Shear modulus and Poisson's ratio across crystals of space group P31m

This table gives calculated shear modulus and Poisson's ratio for 12 crystals of space group P31m. The calculations used PET-MAD-S 1.6 and were run in UPET 0.3.1.

| crystal | shear modulus (GPa) | Poisson's ratio |
|---|---|---|
| B6P5N | 174.45 | 0.1418 |
| Si6Ge5C | 62.29 | 0.2272 |
| Al5GaN6 | 123.67 | 0.2357 |
| Al5GaP6 | 48.34 | 0.2523 |
| SiGe6Sn5 | 31.60 | 0.2539 |
| Al6SbAs3P2 | 39.88 | 0.2558 |
| Al5GaAs6 | 39.58 | 0.2565 |
| Al5GaSb6 | 27.78 | 0.2705 |
| Mg3Zn5CdSe9 | 23.13 | 0.3124 |
| YIn5N6 | 47.90 | 0.3360 |
| GaIn2Cu3Se3S3 | 21.52 | 0.3496 |
| Ga5SbAs6 | 13.31 | 0.3869 |

- The highest Poisson's ratio belongs to Ga5SbAs6 (0.3869), the lowest Poisson's ratio to B6P5N (0.1418).
- Crystals with a higher shear modulus tend to have a lower Poisson's ratio.
- Compare YIn5N6 and SiGe6Sn5. The shear modulus is 47.90 GPa for YIn5N6 and 31.60 GPa for SiGe6Sn5, so YIn5N6 has the higher shear modulus. Still, its Poisson's ratio of 0.3360 is higher than the 0.2539 of SiGe6Sn5.